Comparison of formation energy, density and lattice parameter b across crystals of space group Immm that contain gallium

The values of formation energy, density and lattice parameter b shown here for 9 crystals of space group Immm that contain gallium come from PET-OMat-S calculations carried out in UPET 0.3.1. Unlike the other columns, the mean atomic mass comes straight from the formula rather than from the calculations.

```json
[
  {"crystal": "CrGa4", "formation energy (eV/atom)": 0.14, "density (g/cm³)": 6.03, "b (Å)": 5.8168, "mean atomic mass (u)": 66},
  {"crystal": "Ga4Mo", "formation energy (eV/atom)": 0.10, "density (g/cm³)": 7.07, "b (Å)": 5.9592, "mean atomic mass (u)": 75},
  {"crystal": "Al6GaIn", "formation energy (eV/atom)": 0.09, "density (g/cm³)": 3.95, "b (Å)": 5.8941, "mean atomic mass (u)": 43},
  {"crystal": "GaSb", "formation energy (eV/atom)": 0.05, "density (g/cm³)": 6.60, "b (Å)": 5.3525, "mean atomic mass (u)": 96},
  {"crystal": "Ga8Pb3", "formation energy (eV/atom)": 0.03, "density (g/cm³)": 7.62, "b (Å)": 4.5352, "mean atomic mass (u)": 107},
  {"crystal": "GaIn2As2P", "formation energy (eV/atom)": 0.01, "density (g/cm³)": 6.15, "b (Å)": 5.6132, "mean atomic mass (u)": 80},
  {"crystal": "AlGa2N3", "formation energy (eV/atom)": -0.43, "density (g/cm³)": 6.19, "b (Å)": 4.2094, "mean atomic mass (u)": 35},
  {"crystal": "Ca3Ga8", "formation energy (eV/atom)": -0.43, "density (g/cm³)": 4.62, "b (Å)": 4.4073, "mean atomic mass (u)": 62},
  {"crystal": "ScGa2N3", "formation energy (eV/atom)": -0.65, "density (g/cm³)": 6.00, "b (Å)": 4.4651, "mean atomic mass (u)": 38}
]
```

A larger lattice parameter b tends to go with a higher formation energy, although not in every case. This does not hold for ScGa2N3 and AlGa2N3. The lattice parameter b of ScGa2N3 is larger (4.4651 Å against 4.2094 Å), but its formation energy of -0.65 eV/atom is lower than the -0.43 eV/atom of AlGa2N3. The lattice parameter b ranges from 4.2094 Å for AlGa2N3 up to 5.9592 Å for Ga4Mo.